**Table of band gap, formation energy and mean nearest-neighbour distance for crystals of four elements**

The table below lists the band gap, formation energy and mean nearest-neighbour distance of 11 crystals of four elements, as calculated with WC in GPAW. Unlike the other columns, the mean atomic mass was taken from the formula rather than calculated.

| crystal | band gap (eV) | formation energy (eV/atom) | mean atomic mass (u) | mean nearest-neighbour distance (Å) |
|---|---|---|---|---|
| ScAl2InO6 (R3) | 3.5 | -2.813 | 31 | 1.93 |
| AlGaPN (I2_12_12_1) | 1.7 | -0.603 | 35 | 2.05 |
| GaB3Sb2P2 (Cmm2) | 0.0 | 0.184 | 51 | 2.14 |
| ZrCo6Si4Ge2 (P3m1) | 0.0 | -0.578 | 54 | 2.37 |
| AlGa3Te2S4 (Cm) | 1.9 | -0.640 | 62 | 2.35 |
| Al3GaSb2As2 (P-4m2) | 0.8 | -0.266 | 68 | 2.54 |
| AlGaSbAs (R3m) | 0.0 | -0.204 | 73 | 2.52 |
| Ga4Sb2AsP (I-4) | 0.4 | -0.220 | 79 | 2.47 |
| In2AgAuS4 (I-4) | 0.0 | -0.363 | 83 | 2.49 |
| GaIn2Sb2P (Imm2) | 0.0 | -0.086 | 96 | 2.63 |
| In4Sb2AsP (I-4) | 0.0 | -0.132 | 101 | 2.63 |

The table showed a tendency for the mean nearest-neighbour distance to be larger in crystals where the mean atomic mass was higher. This tendency did not hold for Ga4Sb2AsP and Al3GaSb2As2. Although Ga4Sb2AsP had the higher mean atomic mass (79 u against 68 u), its mean nearest-neighbour distance of 2.47 Å was smaller than the 2.54 Å of Al3GaSb2As2. As is usual for WC, the calculated band gaps were expected to be smaller than measured values.